The table below lists the in-plane Young's modulus, effective electron mass and ionisation energy of 6 single layers. I calculated all values with PBE in VASP.

```
crystal    in-plane Young's modulus (N/m)  electron mass (mₑ)  ionisation energy (eV)
AuBr                                    7               1.702                     5.4
BiI3                                    9               0.522                     6.6
GaInSe2                                54               0.169                     5.8
GeBi2Te4                               74               0.104                     5.2
BiAsTeSe2                              57               0.090                     5.6
GaGeTe                                 90               0.053                     5.0
```

The ionisation energy ranges from 5.0 eV for GaGeTe up to 6.6 eV for BiI3. I see a tendency for ionisation energy and in-plane Young's modulus to move in opposite directions, with some exceptions. Among the exceptions I count GaInSe2 and AuBr. Here the crystal with the higher ionisation energy, GaInSe2 (5.8 eV against 5.4 eV), has the higher in-plane Young's modulus (54 N/m against 7 N/m). Averaged over the 3 crystals that contain tellurium, the ionisation energy is 5.3 eV, against 5.9 eV for the rest.